# Results for crystals of space group Cm that contain sulfur: band gaps

For 15 crystals of space group Cm that contain sulfur, the band gaps were calculated with PBE using Quantum ESPRESSO. The results are collected in the following table. The mean atomic mass is obtained from the formula of each compound and is therefore not an outcome of the calculations.

| crystal | mean atomic mass (u) | band gap (eV) |
|---|---|---|
| InCd2SbS4Br2 | 74.94 | 1.319 |
| CdSiGe2S5 | 49.56 | 0.211 |
| CsAgH4SO5 | 29.74 | 3.029 |
| CsCuH4SO5 | 26.05 | 2.443 |
| ZrSn3Te2S6 | 74.58 | 0.000 |
| Zn6Se5S | 68.27 | 1.268 |
| CsKH4SO5 | 24.01 | 3.756 |
| Cd3HgS4 | 83.26 | 0.584 |
| Zn3HgS4 | 65.62 | 1.060 |
| Cd3HgSe2S2 | 94.99 | 0.267 |
| Cd6Se5S | 91.78 | 0.580 |
| Hg6Se5S | 135.87 | 0.000 |
| Mg3Hg3SeS5 | 76.16 | 0.625 |
| MnZnCd2S4 | 59.17 | 0.734 |
| SnPb2SeS2 | 112.70 | 0.405 |

- Descending one group of the periodic table in the series Zn6Se5S 1.268 eV, Cd6Se5S 0.580 eV, Hg6Se5S 0.000 eV, the band gap decreases at every step.
- The band gap and the mean atomic mass show a broad tendency to run in opposite directions. Crystals with a larger band gap mostly have a lower mean atomic mass.
- Against this tendency, InCd2SbS4Br2 has a larger band gap than CdSiGe2S5 (1.319 eV and 0.211 eV) but a higher mean atomic mass (74.94 u and 49.56 u).
- Averaged over the 3 crystals that contain hydrogen, the band gap is 3.076 eV. The average for the other crystals is 0.588 eV.